The following table summarises the change in volume per atom, distance to the site's neighbours and substitution energy of 7 gold-doped crystals that contain silicon, each calculated with SevenNet-0 as implemented in SevenNet.

| crystal | crystal structure | defect | change in volume (%) | mean distance to neighbours (Å) | substitution energy (eV) |
|---|---|---|---|---|---|
| ZnCdSi2P4 | I-4 | Au-doped, cell of 40 atoms | −0.8 | 2.44 | 0.232 |
| PdPtSi | I-4m2 | Au-doped, +3% biaxial strain in the (001) plane, cell of 24 atoms | 0.6 | 2.75 | 1.031 |
| PdPtSi2 | Pmc2_1 | Au-doped, cell of 32 atoms | 0.8 | 2.78 | 1.474 |
| PtSi | Pnma | Au-doped, cell of 32 atoms | 1.0 | 2.79 | 1.554 |
| CoIrSi4 | P4/mmm | Au-doped, cell of 24 atoms | 1.9 | 2.60 | 1.652 |
| CoNi3Si8 | Cmmm | Au-doped, cell of 24 atoms | 4.6 | 2.58 | 1.748 |
| Co4NiSi10 | C2/m | Au-doped, cell of 30 atoms | 4.0 | 2.58 | 1.878 |

Among the crystals in the table, Au-doped Co4NiSi10 has the highest substitution energy (1.878 eV) and Au-doped ZnCdSi2P4 has the lowest substitution energy (0.232 eV). In most cases, a higher substitution energy goes together with a larger change in volume per atom. Au-doped Co4NiSi10 is an exception to this trend: its substitution energy is higher than that of Au-doped CoNi3Si8 (1.878 eV against 1.748 eV), yet its change in volume per atom is smaller (4.0 % against 4.6 %).